# Young's modulus, elastic constant C13 and maximum zone-centre phonon frequency without LO shift in crystals that contain nitrogen

For 13 crystals that contain nitrogen, the Young's modulus, elastic constant C13 and maximum zone-centre phonon frequency without LO shift were calculated with PET-MAD-S 1.6 using UPET, and the results are collected in the following table. The mean atomic mass needs no calculation, since it is determined by the formula of each crystal.

| crystal | structure | Young's modulus (GPa) | C13 (GPa) | mean atomic mass (u) | max. phonon at Γ, no LO shift (cm⁻¹) |
|---|---|---|---|---|---|
| Ta2Nb2CN3 | P3m1 | 464.3 | 145 | 75.2 | 662 |
| Al2Ga5N7 | R-3m | 401.4 | 92 | 35.8 | 749 |
| Ti3V2CN4 | R3m | 381.0 | 192 | 31.4 | 669 |
| HfRu2N3 | P-3m1 | 347.3 | 140 | 70.4 | 747 |
| SiGe5N8 | I-4 | 299.0 | 175 | 35.9 | 881 |
| Y2In5N7 | R-3m | 244.2 | 87 | 60.7 | 579 |
| ZrHfGeN | R3m | 220.1 | 108 | 89.1 | 518 |
| Ga2CuGeN4 | P-6m2 | 205.2 | 95 | 41.5 | 716 |
| TaNbN2 | P4/mmm | 204.4 | 111 | 75.5 | 428 |
| ScAl2In3N6 | P31m | 187.3 | 103 | 44.0 | 696 |
| InBPN | R3m | 156.3 | 64 | 42.7 | 916 |
| Al2GaP2N | P3m1 | 144.7 | 55 | 33.3 | 599 |
| ScInN2 | R3m | 129.9 | 82 | 46.9 | 578 |

A higher Young's modulus usually goes together with a higher elastic constant C13 in this table. Not every pair follows this rule. With 401.4 GPa against 204.4 GPa, Al2Ga5N7 has a higher Young's modulus than TaNbN2, but its elastic constant C13 is lower: 92 GPa compared with 111 GPa. Y2In5N7 and ScAl2In3N6 also do not follow the tendency. Of the two, Y2In5N7 has the higher Young's modulus, 244.2 GPa against 187.3 GPa. Its elastic constant C13, however, is lower, at 87 GPa against 103 GPa for ScAl2In3N6.